The table lists the energy above the bulk and mean nearest-neighbour distance of 11 single layers that contain sulfur, calculated with CHGNet 0.3.0+D3(BJ) in the chgnet package.

| crystal | energy above the bulk (J/m²) | mean nearest-neighbour distance (Å) |
|---|---|---|
| SnSeS | 0.39 | 2.6265 |
| ZrSnS4 | 0.40 | 2.5786 |
| GeSeS | 0.40 | 2.4717 |
| MoSeS | 0.50 | 2.4516 |
| MoS2 | 0.46 | 2.4102 |
| PtS2 | 0.64 | 2.3958 |
| Al2SeS | 0.59 | 2.3811 |
| SiSeS | 0.40 | 2.3496 |
| ZrS3 | 0.44 | 2.3472 |
| GaS | 0.38 | 2.3467 |
| TiS3 | 0.44 | 2.2584 |

The energy above the bulk ranges from 0.38 J/m² for GaS to 0.64 J/m² for PtS2. In these crystals, the mean nearest-neighbour distance and the energy above the bulk do not appear to be related in any clear way. Although their mean nearest-neighbour distance is almost equal (2.4102 Å for MoS2, 2.3958 Å for PtS2), the two crystals differ markedly in energy above the bulk, with 0.46 J/m² and 0.64 J/m².